We calculated minimum direct gaps for 7 crystals that contain tellurium. The method was SCAN, and the program was VASP. All structures come from an earlier relaxation with r2SCAN. The mean atomic mass column is derived from the formula alone. Some of these crystals exist only on paper. Calculations like these cannot show which of them can be made.

| crystal | minimum direct gap (eV) | mean atomic mass (u) |
|---|---|---|
| NaLiTe2 (P6_3/mmc) | 0.4 | 71.3 |
| SrTe (rock salt) | 2.9 | 107.6 |
| CdPb4Te4S (R3m) | 0.9 | 148.4 |
| Ga2Te5 (I4/m) | 1.3 | 111.1 |
| Cs2TeI6 (Fm-3m) | 1.9 | 128.3 |
| Zn3Cd2Te4Se (R3m) | 0.8 | 101.0 |
| Sc2GeTe2Se2 (I-4m2) | 0.6 | 82.2 |

Where the mean atomic mass is higher, the minimum direct gap is usually larger too. One exception involves CdPb4Te4S and SrTe. Of the two, CdPb4Te4S has the higher mean atomic mass, 148.4 u to 107.6 u. Its minimum direct gap, at 0.9 eV, is smaller than the 2.9 eV of SrTe.